## Results for formation energy, volume per atom and density of crystals of space group P4/mbm

The following table gives the calculated formation energy, volume per atom and density of 15 crystals of space group P4/mbm. The calculations were carried out with PBEsol in SIESTA 5.4.2. The mean atomic mass given in the table is not a result of the calculations but follows directly from the formula.

| crystal | formation energy (eV/atom) | volume per atom (Å³) | mean atomic mass (u) | density (g/cm³) |
|---|---|---|---|---|
| WSe3 | 0.142 | 34.594 | 105.19 | 5.05 |
| WS3 | -0.240 | 30.417 | 70.00 | 3.82 |
| Hf2In5 | -0.191 | 22.790 | 133.01 | 9.69 |
| La2CdRh2 | -0.577 | 22.581 | 119.21 | 8.77 |
| Lu2Pd2Pb | -0.826 | 20.877 | 154.00 | 12.25 |
| Lu2CdPd2 | -0.793 | 20.219 | 135.04 | 11.09 |
| Lu2Pd2Si | -0.798 | 18.941 | 118.17 | 10.36 |
| Zr2TaSi2 | -0.914 | 17.279 | 83.91 | 8.06 |
| Zr2WSi2 | -0.814 | 16.752 | 84.49 | 8.38 |
| TiNb2Si2 | -0.833 | 15.353 | 57.97 | 6.27 |
| TiTa2Si2 | -0.756 | 15.205 | 93.19 | 10.18 |
| RbAlF4 | -3.443 | 13.781 | 31.41 | 3.78 |
| KAlF4 | -3.431 | 13.111 | 23.68 | 3.00 |
| SrTiO3 | -3.430 | 11.841 | 36.70 | 5.15 |
| ScAlO3 | -3.323 | 9.399 | 23.99 | 4.24 |

The values of the density extend from 3.00 g/cm³, obtained for KAlF4, up to 12.25 g/cm³, obtained for Lu2Pd2Pb. As a rule, though not without exceptions, the crystals with the higher mean atomic masses are also those with the higher densities. The tendency does not hold for WSe3 and Zr2TaSi2. Here WSe3 has the higher mean atomic mass (105.19 u, against 83.91 u for Zr2TaSi2), but its density, 5.05 g/cm³, is lower than the 8.06 g/cm³ found for Zr2TaSi2. Despite the heavier atoms of WSe3, its density is lower than that of Zr2TaSi2. This follows wholly from the larger volume per atom of WSe3, which is 34.594 Å³, compared with 17.279 Å³ for Zr2TaSi2. A mean density of 11.23 g/cm³ is obtained for the 3 crystals that contain lutetium, as compared with 6.37 g/cm³ for the others.